The table lists the elastic constant C12 and density of 19 crystals that contain cobalt, all calculated with PET-OMat-S in UPET. Some of these crystals exist only on paper, and calculations of this kind do not show whether all of them can be made.

| crystal | C12 (GPa) | density (g/cm³) |
|---|---|---|
| Na2CoNiAs2 (P-4m2) | 12.94 | 4.8 |
| Fe2CoNi2Pt5 (P4mm) | 43.19 | 15.4 |
| Fe9CoPt2 (P4/mmm) | 69.82 | 10.5 |
| CoCu2 (I4/mmm) | 78.61 | 8.9 |
| MnCoC2O6 (R-3) | 79.76 | 3.8 |
| CoNiPd (I4mm) | 85.11 | 10.0 |
| Mn2GaTlCo4 (R-3m) | 87.69 | 10.1 |
| CoSb2O4 (P4_2/mbc) | 94.17 | 5.4 |
| FeCo2Ni (R-3m) | 114.29 | 8.8 |
| Co3Ni3Pd (R3) | 120.39 | 9.5 |
| Co3Ni2Si10 (R-3m) | 120.88 | 4.9 |
| ZnFe2Co (P4/mmm) | 121.44 | 8.2 |
| FeCo2Pd2 (R3m) | 125.47 | 9.8 |
| Al6CoRh (P-6m2) | 139.36 | 4.5 |
| NbCoB (P-62m) | 141.65 | 8.1 |
| ZnCo (CsCl type) | 142.39 | 8.6 |
| Al3Co2Ir (P4/mmm) | 142.81 | 8.8 |
| Fe9Co5Ni2 (P4/mmm) | 146.05 | 8.2 |
| Co4Ni3W (P-4m2) | 163.06 | 10.9 |

At the top of the range in density stands Fe2CoNi2Pt5 with 15.4 g/cm³. At the bottom stands MnCoC2O6 with 3.8 g/cm³. The density varies from crystal to crystal without any evident link to the elastic constant C12.